The table lists the band gap and formation energy of 15 crystals of space group Cm that contain oxygen. All values were calculated with LDA in GPAW.

| crystal | band gap (eV) | formation energy (eV/atom) |
|---|---|---|
| Mg2Zn3CdO6 | 1.0 | -2.0146 |
| Mg5CdO6 | 1.9 | -2.5893 |
| Sc2TiSiO7 | 4.2 | -3.5526 |
| MgZnO2 | 2.0 | -2.3178 |
| ZrHfIn4Si2O14 | 2.9 | -2.6549 |
| TiZnMoO6 | 2.0 | -2.4820 |
| BaTaNb2O6 | 0.0 | -2.6679 |
| ZnCd3O4 | 0.0 | -1.2849 |
| MgZnCdO3 | 0.8 | -1.9285 |
| Zn5CdO6 | 0.3 | -1.5906 |
| TiZnWO6 | 2.6 | -2.5730 |
| Li4SiGeO6 | 4.2 | -2.4846 |
| Sc4ZrHfSi2O14 | 4.6 | -3.6008 |
| Mg2ZnCd3O6 | 0.6 | -1.8371 |
| MgCd2O3 | 0.4 | -1.7390 |

- ZnCd3O4 has the highest formation energy in the table, -1.2849 eV/atom. The lowest formation energy belongs to Sc4ZrHfSi2O14, at -3.6008 eV/atom.
- The formation energy mostly runs against the band gap. A larger band gap usually comes with a lower formation energy.
- Compare MgZnO2 with BaTaNb2O6. With 2.0 eV against 0.0 eV, MgZnO2 has the larger band gap. Its formation energy, however, is higher, at -2.3178 eV/atom against -2.6679 eV/atom.
- The 4 crystals that contain silicon have a mean formation energy of -3.0732 eV/atom. For the others, the mean is -2.0932 eV/atom.